### The band gap and maximum atomic spin moment of crystals that contain potassium

The table below lists the calculated band gap and maximum atomic spin moment of 9 crystals that contain potassium, obtained with r2SCAN in GPAW.

```
crystal      structure  band gap (eV)  max. spin moment of an atom (μB)
K3NaCuCl6         R-3m           0.00                              0.56
K2CoF4          I4/mmm           0.00                              2.68
K3NaCrCl6         R-3m           0.00                              3.51
KFeSe2            C2/c           1.09                              3.33
KMnAs           P4/nmm           1.24                              4.03
KCrS2             R-3m           1.83                              2.87
K2SrNiN6O12       Fm-3           1.85                              1.53
K2MnS2            Ibam           1.89                              4.25
K2CuF4          P2_1/c           2.16                              0.75
```

For these crystals, the band gap and the maximum atomic spin moment appear to vary independently of each other. Of all entries, K2MnS2 shows the largest maximum atomic spin moment, 4.25 μB, and K3NaCuCl6 the smallest, 0.56 μB.